Listed below are 12 crystals that contain gallium together with their density, mean nearest-neighbour distance and minimum direct gap. Each value is the result of a PBE calculation performed in Quantum ESPRESSO.

```
crystal,density (g/cm³),mean nearest-neighbour distance (Å),minimum direct gap (eV)
Ga3InAs3P (Pmm2),4.9,2.462,0.182
Ga3P2N (Cc),4.6,2.123,0.905
AlGa3As2P2 (Amm2),4.2,2.417,1.025
AlGaCu2S4 (I-4),3.9,2.296,1.096
AlGaS3 (R32),3.5,2.406,1.509
Al3GaAsP3 (Pmm2),3.1,2.399,1.577
Sc2AlGaB2N6 (Cm),3.9,1.734,2.293
ScZnGaO4 (R3m),5.0,1.987,2.336
LaGa2BiO6 (P4/mmm),8.1,2.114,2.742
Al4GaN5 (R3m),3.8,1.910,3.021
Ga3PO7 (R3m),4.6,1.733,3.138
ScGaO3 (R-3),4.9,1.989,4.328
```

No crystal in the table exceeds the mean nearest-neighbour distance of Ga3InAs3P, which is 2.462 Å, and none falls below that of Ga3PO7, which is 1.733 Å. As a rule, the crystals whose mean nearest-neighbour distance is larger are those whose minimum direct gap is smaller. The tendency is not without exceptions. The tendency does not hold for AlGaS3 and Ga3P2N: with 2.406 Å the mean nearest-neighbour distance of AlGaS3 is larger than the 2.123 Å of Ga3P2N, while the minimum direct gap of AlGaS3, 1.509 eV, is larger than that of Ga3P2N, 0.905 eV. The comparison of ScGaO3 with Sc2AlGaB2N6 gives a further counterexample. Here ScGaO3 has the larger mean nearest-neighbour distance (1.989 Å versus 1.734 Å), and its minimum direct gap, at 4.328 eV, is nevertheless larger than the value of 2.293 eV for Sc2AlGaB2N6. With a mean nearest-neighbour distance of 2.123 Å, Ga3P2N is close to LaGa2BiO6 (2.114 Å). Their minimum direct gaps, however, are clearly different: 0.905 eV for Ga3P2N and 2.742 eV for LaGa2BiO6.

The densities obtained here are likely slightly too low, since PBE usually gives volumes slightly larger than measured.